Computed volume per atom, density and Young's modulus across crystals that contain yttrium

For 15 crystals that contain yttrium, the volume per atom, density and Young's modulus were calculated with r2SCAN, using the unnamed plane-wave code, and the results are collected in the table.

| crystal | volume per atom (Å³) | density (g/cm³) | Young's modulus (GPa) |
|---|---|---|---|
| ThY3 (Cu3Au type) | 32.7 | 6.3 | 56.45 |
| Y3ZnTlP4 (P-43m) | 30.2 | 4.0 | 25.07 |
| Y4In3Cu (Im-3m) | 25.4 | 6.2 | 82.69 |
| Y2InCu (P4/mmm) | 24.1 | 6.1 | 89.37 |
| Y2AlIn5 (I4/mmm) | 23.7 | 6.8 | 78.47 |
| Y2Au2SO3 (Pm) | 18.2 | 7.4 | 51.48 |
| YTlO3 (R32) | 14.6 | 7.8 | 117.65 |
| Y2O3 (R-3c) | 14.6 | 5.2 | 174.22 |
| Y3Sc2InN6 (P3m1) | 13.2 | 5.8 | 295.25 |
| Y3AlN4 (R-3m) | 13.1 | 5.6 | 241.40 |
| Y2Sc3InN6 (C2/m) | 12.7 | 5.6 | 310.88 |
| YSc2N3 (P-3m1) | 12.5 | 4.9 | 353.15 |
| Gd3YSc4O12 (Pm) | 12.4 | 6.2 | 228.14 |
| Y2Sc3GaN6 (C2/m) | 12.2 | 5.3 | 275.38 |
| YSc4N5 (Immm) | 12.1 | 4.7 | 369.05 |

In the Young's modulus column, the top value is found for YSc4N5 and the bottom value for Y3ZnTlP4, 369.05 GPa and 25.07 GPa respectively. The Young's modulus and the volume per atom move mostly in opposite directions: a higher Young's modulus usually goes with a smaller volume per atom. Compare Y4In3Cu with Y2Au2SO3: although Y4In3Cu has the higher Young's modulus, 82.69 GPa as opposed to 51.48 GPa, its volume per atom (25.4 Å³) is larger than that of Y2Au2SO3 (18.2 Å³).